### Calculated ionisation energy, surface energy, band gap and electron affinity of films with (010) faces that contain tellurium

For 13 films with (010) faces that contain tellurium we computed the ionisation energy, surface energy, band gap and electron affinity at the PBE level in CP2K. The results are given in the following table.

| crystal | crystal structure | film | ionisation energy (eV) | surface energy (J/m²) | band gap (eV) | electron affinity (eV) |
|---|---|---|---|---|---|---|
| Sc2GeTe3Se(010) | Imm2 | 8.8 Å | 4.4 | 0.31 | 0.5 | 3.95 |
| Sn3Te2(010) | P2_1/m | 4.0 Å | 4.6 | 0.14 | 0.3 | 4.32 |
| Ge5Te4S(010) | Cm | 8.3 Å | 4.8 | 0.22 | 0.9 | 3.93 |
| Pb5TeS4(010) | C2/m | 4.3 Å | 4.8 | 0.19 | 1.6 | 3.18 |
| Ge5Te3SeS(010) | Cm | 8.2 Å | 4.8 | 0.22 | 0.9 | 3.94 |
| GeSnTeS(010) | Cm | 4.2 Å | 4.9 | 0.18 | 1.1 | 3.81 |
| Ge2TeS(010) | Cm | 4.0 Å | 4.9 | 0.19 | 1.1 | 3.81 |
| Sb2As2Te3S3(010) | C2/m | 8.0 Å | 5.0 | 0.12 | 1.2 | 3.75 |
| Sb2Te2Se(010) | Cm | 4.2 Å | 5.0 | 0.16 | 1.4 | 3.54 |
| ZnHg2Te3(010) | Imm2 | 13.7 Å | 5.0 | 0.11 | 0.7 | 4.31 |
| Zn5Te2SeS2(010) | Imm2 | 8.2 Å | 5.1 | 0.27 | 1.5 | 3.61 |
| ZnCdHgTe3(010) | Imm2 | 4.6 Å | 5.2 | 0.13 | 1.9 | 3.36 |
| InSbTe3(010) | Cc | 8.2 Å | 5.3 | 0.11 | 0.9 | 4.38 |

The electron affinity is largest for InSbTe3(010) (4.38 eV) and smallest for Pb5TeS4(010) (3.18 eV). Crystals with a larger band gap tend to have a smaller electron affinity, though not in every case. One exception is InSbTe3(010) compared with Sc2GeTe3Se(010): InSbTe3(010) has the larger band gap of the two (0.9 eV against 0.5 eV), yet its electron affinity is larger (4.38 eV against 3.95 eV).